# Computed density of states near the Fermi level, surface energy, mean nearest-neighbour distance and work function for a set of films with (001) faces that contain oxygen

Calculated density of states near the Fermi level, surface energy, mean nearest-neighbour distance and work function are given below for 16 films with (001) faces that contain oxygen. All values were obtained with PBEsol using Quantum ESPRESSO.

| crystal | crystal structure | film | DOS within 0.2 eV of the Fermi level (states/eV per atom) | surface energy (J/m²) | mean nearest-neighbour distance (Å) | work function (eV) |
|---|---|---|---|---|---|---|
| Sr2VO4(001) | I4/mmm | 12.6 Å | 0.37 | 0.69 | 2.096 | 1.8 |
| Ba2RuO4(001) | I4/mmm | 6.7 Å | 0.61 | 0.44 | 2.219 | 2.0 |
| Ba2PdO3(001) | Immm | 19.8 Å | 0.14 | 0.47 | 2.245 | 2.3 |
| Sr2CrO4(001) | I4/mmm | 6.3 Å | 0.42 | 0.66 | 2.106 | 2.6 |
| LaTiO3(001) | Pnma | 11.0 Å | 0.41 | 1.23 | 2.043 | 2.7 |
| NbO2(001) | C2/m | 12.6 Å | 0.46 | 0.94 | 1.917 | 2.8 |
| Sr2CuO4(001) | I4/mmm | 18.3 Å | 0.60 | 0.58 | 2.077 | 3.8 |
| WO2(001) | P4_2/mnm | 5.3 Å | 0.19 | 1.53 | 1.906 | 3.9 |
| MoO2(001) | P4_2/mnm | 6.7 Å | 0.23 | 1.67 | 1.913 | 4.1 |
| RuO2(001) | rutile | 7.7 Å | 0.49 | 2.03 | 1.881 | 4.4 |
| SrRuO3(001) | Pnma | 8.3 Å | 0.86 | 1.26 | 2.026 | 4.5 |
| LiFeO2(001) | I4_1/amd | 4.1 Å | 0.32 | 0.69 | 1.995 | 4.7 |
| VO2(001) | rutile | 7.0 Å | 0.47 | 1.45 | 1.820 | 4.7 |
| IrO2(001) | rutile | 4.7 Å | 1.05 | 2.93 | 1.901 | 4.8 |
| YCrO4(001) | I4_1/a | 11.1 Å | 0.43 | 0.71 | 1.798 | 4.8 |
| RhO2(001) | rutile | 7.7 Å | 0.88 | 2.32 | 1.901 | 5.4 |

The largest work function here belongs to RhO2(001) (5.4 eV), and the smallest to Sr2VO4(001) (1.8 eV). As a rule, though not always, a larger work function comes with a smaller mean nearest-neighbour distance. SrRuO3(001) does not follow this pattern: its work function is larger than that of WO2(001) (4.5 eV against 3.9 eV), yet its mean nearest-neighbour distance is larger (2.026 Å against 1.906 Å).